We consider 10 point defects in crystals that contain tellurium. For each of them, defect formation energy and density of states near the Fermi level were calculated with rVV10, using VASP.

```
crystal      crystal structure                                             defect  defect formation energy (eV)  DOS within 0.4 eV of the Fermi level (states/eV per atom)
WMoTe4                      Pm   W-on-Te antisite (site 6 of 8), cell of 24 atoms                          3.74                                                      0.364
Hf3TaTeSe7                P3m1         Se vacancy (site 5 of 7), cell of 35 atoms                          3.58                                                      0.426
ZrTe2                CdI2 type                       Zr vacancy, cell of 26 atoms                          1.54                                                      0.340
P8TeSe3                   P3m1          P vacancy (site 5 of 8), cell of 47 atoms                          1.11                                                      0.312
GaAuSb2Te5                P3m1                       Ga vacancy, cell of 35 atoms                          0.91                                                      0.506
Ge3Bi2Te6                  R3m         Ge vacancy (site 2 of 3), cell of 32 atoms                          0.86                                                      0.241
Sc2GeTe2Se2                R3m                Se-on-Ge antisite, cell of 28 atoms                          0.74                                                      0.256
InGe2SbTe5                P3m1  Sb-on-Te antisite (site 5 of 5), cell of 36 atoms                          0.63                                                      0.333
WSnTeSeS2                 P3m1                Te-on-Se antisite, cell of 24 atoms                          0.46                                                      0.313
Cr2FeAuTe6                  R3         Cr vacancy (7-fold site), cell of 29 atoms                          0.33                                                      0.734
```

Does the defect formation energy follow the density of states near the Fermi level? For these crystals, no clear pattern emerges. The defect formation energy ranges from 0.33 eV for the Cr vacancy in Cr2FeAuTe6 to 3.74 eV for the W-on-Te antisite in WMoTe4. So the W-on-Te antisite in WMoTe4 has the highest value, and the Cr vacancy in Cr2FeAuTe6 has the lowest. Two conventions apply. The defects are neutral. Their energies are for atoms exchanged with the pure elements.